In this example we look at 11 films with (11-20) faces. For each of them the table gives the work function, density of states near the Fermi level, mean nearest-neighbour distance and surface energy, all calculated with PBE using GPAW.

| crystal | crystal structure | film | work function (eV) | DOS within 0.2 eV of the Fermi level (states/eV per atom) | mean nearest-neighbour distance (Å) | surface energy (J/m²) |
|---|---|---|---|---|---|---|
| TiAl(11-20) | WC type | 10.1 Å | 3.4 | 0.85 | 2.7552 | 1.47 |
| AlWN2(11-20) | P3m1 | 4.5 Å | 3.4 | 0.24 | 1.8795 | 1.50 |
| HfGa(11-20) | WC type | 6.2 Å | 3.3 | 0.67 | 2.8257 | 1.29 |
| Hf(11-20) | hcp | 4.8 Å | 3.4 | 1.07 | 2.9848 | 1.81 |
| YTe(11-20) | NiAs type | 6.4 Å | 3.0 | 0.82 | 3.0096 | 0.73 |
| In2Te3(11-20) | R-3m | 6.4 Å | 4.9 | 0.35 | 2.9028 | 0.33 |
| Si2GeC(11-20) | R3m | 5.1 Å | 4.8 | 0.33 | 2.0080 | 0.63 |
| AlCu(11-20) | R-3m | 4.2 Å | 4.5 | 0.60 | 2.5890 | 1.24 |
| NiAs(11-20) | NiAs type | 11.0 Å | 4.9 | 0.63 | 2.3811 | 0.89 |
| Sc2Al(11-20) | P6_3/mmc | 4.9 Å | 3.4 | 1.92 | 2.9174 | 1.21 |
| ZrNbC2(11-20) | R-3m | 8.1 Å | 3.5 | 0.30 | 2.1762 | 3.07 |

If we sort the table by density of states near the Fermi level, Sc2Al(11-20) comes out on top with 1.92 states/eV per atom, and AlWN2(11-20) sits at the bottom with 0.24 states/eV per atom. As a rule of thumb for this table, a larger mean nearest-neighbour distance mostly comes with a higher density of states near the Fermi level, even if not every pair of crystals follows it. Not every pair follows the trend, however. YTe(11-20) has a larger mean nearest-neighbour distance than Sc2Al(11-20), with 3.0096 Å compared with 2.9174 Å, but its density of states near the Fermi level of 0.82 states/eV per atom is lower than the 1.92 states/eV per atom of Sc2Al(11-20). The mean nearest-neighbour distance of In2Te3(11-20) (2.9028 Å) is almost equal to that of Sc2Al(11-20) (2.9174 Å), and yet their values of density of states near the Fermi level are clearly apart: 0.35 states/eV per atom for In2Te3(11-20) and 1.92 states/eV per atom for Sc2Al(11-20).